# Crystals of two elements: density and volume per atom

This table gathers calculated density and volume per atom for 13 crystals of two elements. The calculations were done in VASP with PBE+D3(BJ). Note for the mean atomic mass: it comes from the formula alone, not from the calculations.

```
crystal    structure  density (g/cm³)  mean atomic mass (u)  volume per atom (Å³)
YAl2     cubic Laves             4.03                 47.62                  19.6
SnO2            R-3m             6.47                 50.24                  12.9
Se3Br         I4/mmm             5.17                 79.20                  25.4
AlSi16            P1             2.47                 28.02                  18.8
InSb3           P4bm             7.52                120.03                  26.5
InTe          I4/mcm             5.92                121.21                  34.0
TiSi2           Fddd             4.25                 34.68                  13.6
BaSn3       P6_3/mmc             6.60                123.37                  31.0
LiGa           Fd-3m             4.48                 38.33                  14.2
Bi7Sb            R3m             9.66                198.08                  34.0
BiP           P4/nmm             8.49                119.98                  23.5
GaSb        wurtzite             5.52                 95.74                  28.8
HfCl2           R-3m             6.83                 83.13                  20.2
```

The volume per atom and the mean atomic mass mostly rise together here. Not every pair fits. AlSi16 has a volume per atom of 18.8 Å³ and SnO2 one of 12.9 Å³, so the volume per atom of AlSi16 is larger, but the mean atomic mass of AlSi16 is lower: 28.02 u, compared with 50.24 u for SnO2. The mean volume per atom is 29.8 Å³ for the 3 crystals that contain antimony and 21.3 Å³ for those that do not.